### Band gap and minimum optical phonon frequency for a set of crystals of space group Imm2

The table lists 6 crystals of space group Imm2. For each one it gives the band gap and minimum optical phonon frequency. All values were calculated with PBEsol in GPAW.

| crystal | band gap (eV) | min. optical phonon at Γ (cm⁻¹) |
|---|---|---|
| AgNO2 | 1.2 | 53 |
| AlGaInAs3 | 0.5 | 56 |
| AlGa2SbAs2 | 0.4 | 58 |
| TiCrSi2 | 0.0 | 166 |
| Ga3Sb2As | 0.0 | 53 |
| MgHg2Te2S | 0.0 | 15 |

Does the minimum optical phonon frequency follow the band gap here? Not in any clear way.